Results for crystals that contain gallium: mean nearest-neighbour distance, density of states near the Fermi level, density and formation energy

The following table holds calculated mean nearest-neighbour distance, density of states near the Fermi level, density and formation energy for 15 crystals that contain gallium. The calculations used PBE and were run in CP2K. PBE usually gives volumes slightly larger than measured, and hence densities slightly too low. The calculations say nothing about whether each of these crystals can be made. Some of them have so far existed only on paper.

| crystal | structure | mean nearest-neighbour distance (Å) | DOS within 0.2 eV of the Fermi level (states/eV per atom) | density (g/cm³) | formation energy (eV/atom) |
|---|---|---|---|---|---|
| Ga5AsP3N | Cm | 2.2447 | 0.01 | 4.532 | -0.333 |
| Al2GaAs2N | P3m1 | 2.2046 | 0.10 | 4.091 | -0.262 |
| Ga2BC2 | I4/mmm | 1.7004 | 0.15 | 5.102 | 0.682 |
| AlGa2SbN4 | P-42m | 1.9976 | 0.22 | 5.354 | -0.122 |
| HfNbGa6 | C2/m | 2.7213 | 0.23 | 8.536 | -0.358 |
| CaZrGa2Si2 | Imm2 | 2.5690 | 0.26 | 4.714 | -0.383 |
| TiGa6W | C2/m | 2.6804 | 0.29 | 8.619 | -0.123 |
| CaZn2Ga2 | P4/nmm | 2.6797 | 0.33 | 5.240 | -0.342 |
| GaSb2As2P | I-4m2 | 2.6359 | 0.35 | 4.720 | 0.180 |
| HfGa5Co | P4/mmm | 2.5762 | 0.38 | 8.524 | -0.356 |
| Li3Ga | Fm-3m | 2.7712 | 0.39 | 2.295 | -0.209 |
| YGa3 | Cu3Au type | 3.0323 | 0.40 | 6.276 | -0.534 |
| GaIn2 | P-62m | 3.1381 | 0.50 | 6.628 | 0.032 |
| LaGa2Pd | Cmmm | 2.7414 | 0.62 | 7.296 | -0.762 |
| Al2GaCo2 | P3m1 | 2.4200 | 0.82 | 5.875 | -0.366 |

The mean nearest-neighbour distance and the density of states near the Fermi level mostly rise together: crystals with a larger mean nearest-neighbour distance usually show a higher density of states near the Fermi level. The tendency does not hold for HfNbGa6 and Al2GaCo2. Although HfNbGa6 has a larger mean nearest-neighbour distance (2.7213 Å, compared with 2.4200 Å), its density of states near the Fermi level is lower: 0.23 states/eV per atom against 0.82 states/eV per atom. Similar mean nearest-neighbour distances, 2.7213 Å and 2.7414 Å, go with clearly different densities of states near the Fermi level in HfNbGa6 and LaGa2Pd: 0.23 states/eV per atom and 0.62 states/eV per atom. With 0.82 states/eV per atom, Al2GaCo2 has the highest density of states near the Fermi level of all, while the density of states near the Fermi level of Ga5AsP3N, 0.01 states/eV per atom, is the lowest in the table.